Calculated minimum direct gaps across crystals of space group P4/mmm that contain oxygen

Calculations with PBE in SIESTA supply the minimum direct gaps of 12 crystals of space group P4/mmm that contain oxygen, which the following table sets side by side. We take the structures as relaxed with PBEsol and do not relax them again. The mean atomic mass does not come from the calculations. It follows directly from the chemical formula.

| crystal | mean atomic mass (u) | minimum direct gap (eV) |
|---|---|---|
| Zr3SnPb2O9 | 63 | 2.151 |
| NaScZr2O6 | 35 | 2.017 |
| NbGaPb2O6 | 67 | 1.102 |
| Hf3SnPb2O9 | 81 | 2.159 |
| LaTa2TlO7 | 74 | 2.348 |
| K2TaNbO6 | 45 | 1.916 |
| Ba2HfTiO6 | 60 | 2.440 |
| NbInPb2O6 | 72 | 1.645 |
| NbAlPb2O6 | 63 | 0.776 |
| SrSc2ZrO6 | 36 | 1.402 |
| Sr2ZrPbO6 | 57 | 1.147 |
| NaLaHf2O6 | 61 | 3.737 |

This set of crystals reveals no clear connection between the mean atomic mass and the minimum direct gap. The mean minimum direct gap reaches 2.779 eV in the 3 crystals that contain hafnium and 1.612 eV in the remaining crystals.